For 10 crystals of four elements, the band gap and effective hole mass given here come from revPBE calculations run in SIESTA. Before these calculations, all structures had been relaxed with PBE.

| crystal | structure | band gap (eV) | hole mass (mₑ) |
|---|---|---|---|
| MgMn5Se3S3 | P3m1 | 0.4 | 0.46 |
| LaAl2BiO6 | P-3m1 | 2.3 | 1.91 |
| KNaTe2H2 | Pm | 2.3 | 0.68 |
| TaNbV2O10 | Pm | 1.5 | 2.58 |
| Al3Ga2InP6 | Cm | 1.6 | 0.29 |
| Li2NbCr3O8 | R-3m | 0.5 | 2.12 |
| Sr2CaTi2O7 | I4mm | 1.8 | 1.38 |
| Ga3In2AsP4 | Imm2 | 0.9 | 0.16 |
| KNaH2Se2 | Pm | 2.5 | 0.82 |
| ZnHgC2O6 | R-3 | 2.1 | 1.89 |

Knowing the band gap of a crystal here says little about its effective hole mass. The mean effective hole mass is 1.98 mₑ for the 5 crystals that contain oxygen and 0.48 mₑ for all others.